# Table of crystals that contain indium with their Young's modulus and volume per atom

I calculated the Young's modulus and volume per atom for 8 crystals that contain indium with PBEsol, using the unnamed code, and put the results in the table below.

| crystal | Young's modulus (GPa) | volume per atom (Å³) |
|---|---|---|
| MnInAsSe (R3m) | 50 | 26.34 |
| YAl6GaIn4N12 (P1) | 195 | 12.60 |
| AlGaInP3 (C222) | 107 | 21.88 |
| Sc3InN4 (Pm-3m) | 342 | 11.53 |
| ScInN2 (P4/nmm) | 303 | 11.87 |
| In2Ni3Cu (P-6m2) | 147 | 15.43 |
| InBPN (R3m) | 192 | 13.73 |
| InNi3 (I4/mmm) | 156 | 12.47 |

There is a general tendency for the Young's modulus to be lower where the volume per atom is larger, with some exceptions. A case that breaks the pattern is YAl6GaIn4N12. Its volume per atom is larger than that of InNi3 (12.60 Å³ vs. 12.47 Å³), and still its Young's modulus is higher, 195 GPa against 156 GPa for InNi3. The 4 crystals that contain nitrogen have a mean volume per atom of 12.43 Å³. The rest come to 19.03 Å³. Of all the crystals listed, MnInAsSe has the largest volume per atom and Sc3InN4 the smallest volume per atom: 26.34 Å³ and 11.53 Å³, respectively.